The table that follows gathers 12 point defects in crystals that contain phosphorus together with their defect formation energy and maximum gap near the Fermi level. The values are not measured but calculated, with PBEsol as implemented in CP2K.

| crystal | crystal structure | defect | defect formation energy (eV) | max. gap near the Fermi level (eV) |
|---|---|---|---|---|
| Al4Sb3P | P-42m | P-on-Al antisite, −1% biaxial strain in the (001) plane, cell of 32 atoms | 1.7 | 0.3 |
| BP | Imm2 | B-on-P antisite, −1.2% biaxial strain in the (110) plane, cell of 32 atoms | 4.1 | 0.9 |
| Sr3P2 | P-3m1 | H interstitial, cell of 31 atoms | 0.6 | 0.7 |
| GaInP2 | R3m | P vacancy (next to 1 Ga and 3 In), cell of 27 atoms | 2.0 | 1.2 |
| GaAlP2 | P-4m2 | P-on-Al antisite, cell of 32 atoms | 3.0 | 0.8 |
| Al2AsP | R3m | P-on-Al antisite (next to 1 As and 3 P), cell of 28 atoms | 2.8 | 0.7 |
| Al6GaAs6P | Cm | P-on-As antisite (site 6 of 6), cell of 28 atoms | -0.2 | 1.4 |
| InP | zinc blende | Li interstitial, cell of 33 atoms | 0.1 | 0.6 |
| Ti4PbP6O24 | R-3 | O vacancy (site 2 of 4), cell of 34 atoms | 4.2 | 2.0 |
| AlGa4As4P | Cm | Ga vacancy (site 1 of 4), cell of 29 atoms | 3.1 | 0.8 |
| AlInP2 | P-4m2 | P vacancy (next to 4 In), −1% biaxial strain in the (001) plane, cell of 31 atoms | 2.3 | 0.6 |
| VPO5 | C2/m | P vacancy, cell of 27 atoms | 11.2 | 0.6 |

I have looked for a pattern linking maximum gap near the Fermi level and defect formation energy in these data and found none that is clear. Of the crystals in the table, the O vacancy in Ti4PbP6O24 has the largest maximum gap near the Fermi level, 2.0 eV, and the P-on-Al antisite in Al4Sb3P the smallest, 0.3 eV.

Each defect is taken as neutral, and atoms are exchanged with the pure elements when computing its energy.